## Density of states near the Fermi level and lattice parameter a of crystals of space group P6_3/mmc

For 7 crystals of space group P6_3/mmc, the table gives the density of states near the Fermi level and lattice parameter a. These values come from calculations with HSE12s, carried out in the unnamed code.

\begin{tabular}{lrr}
\hline
crystal & DOS within 0.2 eV of the Fermi level (states/eV per atom) & a (Å) \\
\hline
SrRhAs & 0.8 & 4.1426 \\
SrIrAs & 0.7 & 4.1376 \\
LaZnSi & 0.6 & 4.2338 \\
SrPtAs & 0.6 & 4.2468 \\
SrPdAs & 0.4 & 4.2798 \\
BaZnSi & 0.1 & 4.4124 \\
SrZnSi & 0.1 & 4.3272 \\
\hline
\end{tabular}

There is an inverse tendency here: a larger lattice parameter a usually comes with a lower density of states near the Fermi level. The tendency does not always hold. For SrRhAs the lattice parameter a is 4.1426 Å, for SrIrAs it is 4.1376 Å. The density of states near the Fermi level of SrRhAs is 0.8 states/eV per atom, which is higher than the 0.7 states/eV per atom of SrIrAs.